# Films with (110) faces: calculated electron affinity and minimum direct gap

This memo covers 12 films with (110) faces. Their electron affinity and minimum direct gap come from PBE+D3 calculations run in GPAW and are given in the table that follows. Keep in mind that the geometries come from an earlier relaxation with PBEsol.

\begin{tabular}{lrrrr}
\hline
crystal & crystal structure & film & electron affinity (eV) & minimum direct gap (eV) \\
\hline
HgS(110) & zinc blende & 18.7 Å & 5.21 & 0.28 \\
CdTe(110) & zinc blende & 9.2 Å & 3.77 & 1.48 \\
AlAs(110) & zinc blende & 6.0 Å & 5.08 & 0.55 \\
Si2N2O(110) & Cmc2\_1 & 9.4 Å & 3.01 & 3.88 \\
Ga2AsP(110) & I-42d & 13.7 Å & 4.26 & 1.24 \\
LiCl(110) & rock salt & 16.1 Å & 1.15 & 5.24 \\
MgCdSe2(110) & I-42d & 12.7 Å & 4.07 & 1.95 \\
SnC(110) & zinc blende & 8.9 Å, H-capped & 2.70 & 1.83 \\
InAs(110) & zinc blende & 10.7 Å & 4.17 & 0.67 \\
ZnCl2(110) & I-42d & 5.8 Å & 2.97 & 4.36 \\
Cd2SeS(110) & P4/mmm & 5.5 Å & 4.56 & 1.67 \\
CdO(110) & zinc blende & 9.0 Å & 5.13 & 0.53 \\
\hline
\end{tabular}

The largest electron affinity in the table belongs to HgS(110), and the smallest electron affinity belongs to LiCl(110). The table shows an inverse tendency between minimum direct gap and electron affinity. A larger minimum direct gap mostly comes with a smaller electron affinity. A counterexample: Si2N2O(110) (minimum direct gap 3.88 eV, electron affinity 3.01 eV) and SnC(110) (minimum direct gap 1.83 eV, electron affinity 2.70 eV). The minimum direct gap of Si2N2O(110) is larger, yet its electron affinity is larger.